I calculated the density of states near the Fermi level and defect formation energy of 8 barium vacancies in crystals that contain barium with PBEsol, using VASP, and the table lists the results.

```
crystal       crystal structure                        defect  DOS within 0.4 eV of the Fermi level (states/eV per atom)  defect formation energy (eV)
Ba                          bcc  Ba vacancy, cell of 31 atoms                                                       1.50                          1.16
KBaNa4                    P-6m2  Ba vacancy, cell of 35 atoms                                                       0.72                          0.56
BaPd2As2                 P4/mmm  Ba vacancy, cell of 29 atoms                                                       0.51                          4.08
Ba2LaTaCu2O8             P4/mmm  Ba vacancy, cell of 27 atoms                                                       0.38                          7.62
BaIn4                    I4/mmm  Ba vacancy, cell of 24 atoms                                                       0.33                          2.94
BaCu4As2                   R-3m  Ba vacancy, cell of 27 atoms                                                       0.27                          2.74
Ba2TiNbO6                P4/mmm  Ba vacancy, cell of 29 atoms                                                       0.11                          3.90
Ba2ZrTaO6                P4/mmm  Ba vacancy, cell of 29 atoms                                                       0.09                          2.24
```

The highest density of states near the Fermi level in the table belongs to the Ba vacancy in Ba (1.50 states/eV per atom), the lowest to the Ba vacancy in Ba2ZrTaO6 (0.09 states/eV per atom). I find no clear connection between density of states near the Fermi level and defect formation energy among these crystals. Averaged over the 3 crystals that contain oxygen, the density of states near the Fermi level comes to 0.19 states/eV per atom, against 0.67 states/eV per atom for the rest.

I treat the defects as neutral and take their energies for atoms exchanged with the pure elements.